The following table gives calculated formation energy, density of states near the Fermi level and mean nearest-neighbour distance for 9 crystals of space group C2/m. The calculations used r2SCAN as implemented in VASP.

| crystal | formation energy (eV/atom) | DOS within 0.2 eV of the Fermi level (states/eV per atom) | mean nearest-neighbour distance (Å) |
|---|---|---|---|
| FeRuBi2O6 | −1.1441 | 0.3 | 2.03 |
| ZrNbW2C4 | −0.4044 | 0.2 | 2.18 |
| Ta3NbC4 | −0.7213 | 0.3 | 2.23 |
| TaNb3C4 | −0.7116 | 0.3 | 2.23 |
| Zr5CN4 | −1.8405 | 0.3 | 2.28 |
| W2Mo3 | −0.0017 | 0.5 | 2.74 |
| W5Mo | −0.0003 | 0.4 | 2.74 |
| ZrNbRe2 | −0.1401 | 0.5 | 2.77 |
| Ga3Ag2Sn | 0.1512 | 0.3 | 2.87 |

Crystals with a higher formation energy generally have a larger mean nearest-neighbour distance as well. One departure from the trend concerns ZrNbW2C4 and Zr5CN4. The formation energy is −0.4044 eV/atom for ZrNbW2C4 and −1.8405 eV/atom for Zr5CN4, while the mean nearest-neighbour distance is 2.18 Å and 2.28 Å respectively, so the mean nearest-neighbour distance of ZrNbW2C4 is smaller.